**Properties of crystals of three elements: net spin moments per atom**

The table below lists the net spin moments per atom of 11 crystals of three elements, calculated with PBE in CP2K 2026.2. The calculations start from structures previously relaxed with PBEsol. No calculation is involved in the mean atomic mass, which is obtained from the formula of each crystal.

```
crystal          structure  mean atomic mass (u)  net moment per atom (μB)
MnPd2Ge            Heusler                  85.1                      1.03
KFe2Sb2             I4/mmm                  78.9                      0.84
HfCrN2              P4/mmm                  64.6                      0.74
Mn3SeO6                 R3                  34.0                      0.70
LaCrO3    cubic perovskite                  47.8                      0.60
NbVO4               I4_1md                  34.6                      0.33
Ni3WO6                  R3                  45.6                      0.20
SrCo2As2            I4/mmm                  71.1                      0.19
HfVS4                P-4m2                  59.6                      0.17
NiMo6Se8               R-3                  84.4                      0.04
CdNi3O4               C2/m                  44.1                      0.00
```

The net spin moment per atom and the mean atomic mass of these crystals show no evident connection. Values of the net spin moment per atom extend from 1.03 μB in the case of MnPd2Ge to 0.00 μB in the case of CdNi3O4.